# Calculated values for crystals with the bcc structure, lattice parameter a, density, elastic constant C12 and elastic constant C11

For 7 crystals with the bcc structure we calculated the lattice parameter a, density, elastic constant C12 and elastic constant C11 with SevenNet-l3i5, using SevenNet 0.13.0. The results are collected in the table below.

| crystal | a (Å) | density (g/cm³) | C12 (GPa) | C11 (GPa) |
|---|---|---|---|---|
| Ta | 3.3217 | 16.396 | 177.6 | 235.1 |
| Mn | 2.8031 | 8.284 | 231.4 | 209.2 |
| Fe | 2.8425 | 8.075 | 87.3 | 134.7 |
| Au | 3.3197 | 17.880 | 128.0 | 113.7 |
| Ag | 3.3121 | 9.860 | 89.5 | 78.2 |
| Ca | 4.3778 | 1.587 | 16.5 | 12.7 |
| Sr | 4.6911 | 2.819 | 15.7 | 8.2 |

Sorting by elastic constant C11 and by elastic constant C12 gives broadly similar orders, since crystals with a higher elastic constant C11 tend to have a higher elastic constant C12. Ta and Mn go against this tendency. The elastic constant C11 of Ta (235.1 GPa) is higher than that of Mn (209.2 GPa), yet its elastic constant C12 (177.6 GPa) is lower than the elastic constant C12 of Mn (231.4 GPa). Of the crystals listed, Mn has the highest elastic constant C12 (231.4 GPa) and Sr has the lowest elastic constant C12 (15.7 GPa).